Crystals of space group P3m1 that contain nitrogen: calculated band gaps

We calculated the band gaps of 7 crystals of space group P3m1 that contain nitrogen with vdW-DF, using SIESTA 5.4.2, and the results are collected in the table. The structures used here were not relaxed with the same method. They had been relaxed earlier with PBEsol. Unlike the other columns, the mean atomic mass needs no calculation beyond the chemical formula.

| crystal | band gap (eV) | mean atomic mass (u) |
|---|---|---|
| ZnSiN2 | 1.0 | 30.37 |
| InAlN2 | 0.2 | 42.45 |
| ScInN2 | 0.7 | 46.95 |
| GaInN2 | 0.2 | 53.14 |
| MgSiN2 | 1.7 | 20.10 |
| AlGa5SbN5 | 0.0 | 47.28 |
| GaInAsN | 0.0 | 68.37 |

The 3 crystals that contain gallium have a mean band gap of 0.1 eV, the others one of 0.9 eV. As a rule, though not a strict one, the crystals with a larger band gap are those with a lower mean atomic mass. One exception is ScInN2 compared with InAlN2. Although the band gap of ScInN2 is larger, at 0.7 eV against 0.2 eV, its mean atomic mass of 46.95 u is higher than the 42.45 u of InAlN2.